We calculated the ionisation energy, band gap and electron affinity for 6 films that contain cadmium, using PBEsol+D3(BJ) in VASP, and collected the results in the table that follows. The starting point is a set of structures relaxed with PBE, a different method from the one behind these results.

```
crystal         crystal structure   film  ionisation energy (eV)  band gap (eV)  electron affinity (eV)
ZnCdO2(11-20)                P3m1  5.2 Å                     5.9            1.1                     4.7
CdSnP2(11-20)                 R3m  8.5 Å                     5.2            0.5                     4.6
Cd2SeS(11-20)                P3m1  8.6 Å                     6.0            1.6                     4.4
CdTe(10-10)              wurtzite  8.1 Å                     5.4            1.3                     4.1
CdZnS2(11-20)                 R3m  6.0 Å                     6.0            2.0                     4.0
ZnCdTe2(11-20)                R3m  6.8 Å                     5.3            1.5                     3.8
```

Looking across the table, a larger band gap tends to come with a smaller electron affinity. The tendency does not hold for every pair. ZnCdO2(11-20) has the larger band gap (1.1 eV against 0.5 eV for CdSnP2(11-20)), yet its electron affinity of 4.7 eV is larger than that of CdSnP2(11-20), at 4.6 eV. If you run down the column, ZnCdO2(11-20) has the largest electron affinity at 4.7 eV, and ZnCdTe2(11-20) has the smallest at 3.8 eV.